**Data set of crystals of space group Pnnm: volume per atom and band gap**

For 8 crystals of space group Pnnm we calculated the volume per atom and band gap with PBE+D3(BJ), using VASP 6.6.1, and collected the results in the table below. No calculation went into the mean atomic mass. It is derived from the formula of each crystal.

| crystal | volume per atom (Å³) | mean atomic mass (u) | band gap (eV) |
|---|---|---|---|
| AlHO2 | 7.0 | 15.00 | 6.1 |
| CaBr2 | 31.9 | 66.63 | 4.5 |
| GaTeCl | 28.5 | 77.59 | 2.1 |
| RuS2 | 15.1 | 55.06 | 0.7 |
| RuSe2 | 18.1 | 86.34 | 0.7 |
| Sb2Se3 | 25.9 | 96.09 | 0.3 |
| MnO2 | 9.4 | 28.98 | 0.2 |
| CuS2 | 15.9 | 42.56 | 0.0 |

The volume per atom ranges from 7.0 Å³ for AlHO2 to 31.9 Å³ for CaBr2. Across the table, a larger volume per atom tends to go with a higher mean atomic mass. CaBr2 and RuSe2 are an example where the tendency fails: the volume per atom of CaBr2 is larger (31.9 Å³ against 18.1 Å³), and still its mean atomic mass, 66.63 u, is lower than the 86.34 u found for RuSe2.